# Listing of band gaps for crystals of space group R3

The table lists band gaps for 9 crystals of space group R3, calculated with LDA in VASP 6.6.1. The geometries are those relaxed beforehand with PBE. Unlike the other values, the mean atomic mass follows directly from the formula.

```
crystal    mean atomic mass (u)  band gap (eV)
TaNbAg2O6                  58.6            2.0
AlGa5As6                   68.8            0.2
Na2TaNbO6                  41.6            4.2
LiTa2AgO6                  57.3            2.2
Li2NbBiS6                  50.8            0.0
MgTi2CoO6                  27.5            0.0
FeNi2PO6                   30.0            0.0
Zr3Si3N8                   33.6            2.3
Na3TaH6O7                  21.6            4.1
```

Splitting the table gives a mean band gap of 3.1 eV for the 4 crystals that contain tantalum and 0.5 eV for the rest. The mean atomic mass and the band gap show no clear relation here.